The values of lattice parameter a and density in this table are calculated, not measured. They come from AM05 runs in Quantum ESPRESSO 7.5 for 17 crystals of the CsCl type. The mean atomic mass is not a calculated result. It follows from the formula.

<table>
<tr><th>crystal</th><th>a (Å)</th><th>mean atomic mass (u)</th><th>density (g/cm³)</th></tr>
<tr><td>CdAu</td><td>3.3200</td><td>155</td><td>14.04</td></tr>
<tr><td>MgAu</td><td>3.2579</td><td>111</td><td>10.63</td></tr>
<tr><td>MnHg</td><td>3.2328</td><td>128</td><td>12.56</td></tr>
<tr><td>TaRu</td><td>3.1385</td><td>141</td><td>15.15</td></tr>
<tr><td>NbRu</td><td>3.1370</td><td>97</td><td>10.43</td></tr>
<tr><td>ZnAu</td><td>3.1215</td><td>131</td><td>14.32</td></tr>
<tr><td>TiRh</td><td>3.0701</td><td>75</td><td>8.65</td></tr>
<tr><td>LiAu</td><td>3.0654</td><td>102</td><td>11.76</td></tr>
<tr><td>MnPd</td><td>3.0652</td><td>81</td><td>9.30</td></tr>
<tr><td>AlRu</td><td>2.9745</td><td>64</td><td>8.08</td></tr>
<tr><td>FeRh</td><td>2.9621</td><td>79</td><td>10.14</td></tr>
<tr><td>CoPt</td><td>2.9619</td><td>127</td><td>16.23</td></tr>
<tr><td>TiCo</td><td>2.9296</td><td>53</td><td>7.05</td></tr>
<tr><td>MnZn</td><td>2.9286</td><td>60</td><td>7.95</td></tr>
<tr><td>LiPt</td><td>2.9044</td><td>101</td><td>13.69</td></tr>
<tr><td>AlNi</td><td>2.8584</td><td>43</td><td>6.09</td></tr>
<tr><td>AlFe</td><td>2.8398</td><td>41</td><td>6.01</td></tr>
</table>

A larger lattice parameter a usually goes with a higher mean atomic mass here. This is a tendency, not a strict rule. TiRh and CoPt do not fit the tendency. The lattice parameter a is 3.0701 Å for TiRh and 2.9619 Å for CoPt. The mean atomic mass is 75 u for TiRh and 127 u for CoPt, so the mean atomic mass of TiRh is lower.

One more exception comes from AlRu and LiPt. Although the lattice parameter a of AlRu is larger at 2.9745 Å, compared with 2.9044 Å for LiPt, the mean atomic mass of AlRu is lower at 64 u, compared with 101 u for LiPt. The 4 crystals that contain gold have a mean lattice parameter a of 3.1912 Å. The others have a mean of 3.0002 Å.